Crystals of two elements: band gaps

The values in the following table are the band gaps of 16 crystals of two elements. I obtained them from HSE06@PBE calculations carried out in GPAW. Before these calculations I relaxed the crystal structures with a different method, PBE. Unlike the other columns, the mean atomic mass comes from the formula and not from any calculation.

```
crystal     structure  mean atomic mass (u)  band gap (eV)
Lu2O3            C2/m                  79.6           5.97
WO3         ReO3 type                  58.0           2.13
InS            I4/mcm                  73.4           0.78
AlP       zinc blende                  29.0           2.35
NaI       zinc blende                  74.9           4.68
CaF2           rutile                  26.0           8.92
CdSe         wurtzite                  95.7           1.30
Ga2Te5           I4/m                 111.1           1.48
MgS         rock salt                  28.2           3.84
Si5Sn          Cmc2_1                  43.2           0.77
WO3            P2_1/c                  58.0           2.79
SnO2              I-4                  50.2           3.87
Si9Ge5             C2                  44.0           1.10
AlAs      zinc blende                  51.0           2.15
SrI2         fluorite                 113.8           4.06
Na2O     antifluorite                  20.7           3.36
```

Of the crystals listed, CaF2 has the largest band gap, 8.92 eV, and Si5Sn the smallest, 0.77 eV. Sorting the crystals by band gap brings no clear order into their mean atomic mass.